### Density and static permittivity computed for crystals that contain zirconium

For 6 crystals that contain zirconium we compute the density and static permittivity with PBEsol, using Quantum ESPRESSO 7.5, and collect the results in the table below.

| crystal | structure | density (g/cm³) | static relative permittivity |
|---|---|---|---|
| ZrSn3C4 | P-43m | 6.41 | 16 |
| ZrO2 | Pca2_1 | 6.08 | 26 |
| ZrHfO4 | Cmmm | 7.34 | 30 |
| ZrNF | half-Heusler | 6.04 | 36 |
| ZrZnN2 | P3m1 | 6.35 | 36 |
| ZrO2 | rutile | 5.36 | 37 |

The static permittivity spans a range from 16 for ZrSn3C4 to 37 for ZrO2 (rutile). The table shows a general tendency for the density to drop as the static permittivity grows. ZrHfO4 and ZrSn3C4 depart from the trend. With a static permittivity of 30, ZrHfO4 exceeds ZrSn3C4 (16), yet the density of ZrHfO4, 7.34 g/cm³, is higher than that of ZrSn3C4, 6.41 g/cm³.